**Minimum direct gaps of crystals that contain germanium from calculation**

We calculated the minimum direct gaps of 8 crystals that contain germanium with HSE06 in VASP 6.6.1. The results are collected in the table. Structural relaxation was done separately, with rVV10, before these calculations. The column with the mean atomic mass follows from the formula alone.

```
crystal      structure  minimum direct gap (eV)  mean atomic mass (u)
Sc2Ge2Te5        P-3m1                    1.151                 97.02
GeSnSe2         Pmc2_1                    1.437                 87.32
GeBi2Te4          R-3m                    0.887                143.00
GeS               Pnma                    2.021                 52.34
GeSb2Te2S2         R3m                    0.783                 90.78
GeSnS2          Pmn2_1                    1.768                 63.86
Sc2GeSb2Te7       P3m1                    0.770                108.27
Y2Ge2Te5         P-3m1                    1.293                106.79
```

As a tendency, the mean atomic mass is lower for the crystals with a larger minimum direct gap. Y2Ge2Te5 and GeSb2Te2S2 run against this tendency. The minimum direct gap is 1.293 eV for Y2Ge2Te5 and 0.783 eV for GeSb2Te2S2, but the mean atomic mass of Y2Ge2Te5, 106.79 u, is higher than that of GeSb2Te2S2, 90.78 u. The largest minimum direct gap belongs to GeS (2.021 eV). The smallest belongs to Sc2GeSb2Te7 (0.770 eV). The 5 crystals that contain tellurium have a mean minimum direct gap of 0.977 eV. For the others, the mean is 1.742 eV.